Calculated mean nearest-neighbour distance and surface energy of films with (001) faces

Below, 9 films with (001) faces are listed together with their mean nearest-neighbour distance and surface energy. All values were obtained from calculations with SevenNet-l3i5 in SevenNet.

| crystal | crystal structure | film | mean nearest-neighbour distance (Å) | surface energy (J/m²) |
|---|---|---|---|---|
| GaMo4Se8(001) | F-43m | 5.1 Å | 2.488 | 0.236 |
| CaSe(001) | rock salt | 8.9 Å | 2.935 | 0.353 |
| SiGeO4(001) | P2_1/c | 4.7 Å | 1.658 | 0.730 |
| BeAu(001) | P2_13 | 7.0 Å | 2.299 | 0.773 |
| Ga3Os(001) | P4_2/mnm | 13.5 Å | 2.473 | 0.973 |
| TiO2(001) | I4_1/amd | 9.6 Å | 1.951 | 1.019 |
| NbPt8(001) | I4/mmm | 7.8 Å | 2.715 | 1.679 |
| FeSi(001) | P2_13 | 8.8 Å | 2.310 | 1.791 |
| Co(001) | fcc | 12.1 Å | 2.436 | 2.118 |

Within this set, the mean nearest-neighbour distance gives no clear indication of the surface energy. The largest mean nearest-neighbour distance in the table is found for CaSe(001) (2.935 Å), the smallest for SiGeO4(001) (1.658 Å). Nearly equal mean nearest-neighbour distance (2.473 Å for Ga3Os(001), 2.436 Å for Co(001)) does not imply similar surface energy here, as the values of 0.973 J/m² and 2.118 J/m² show.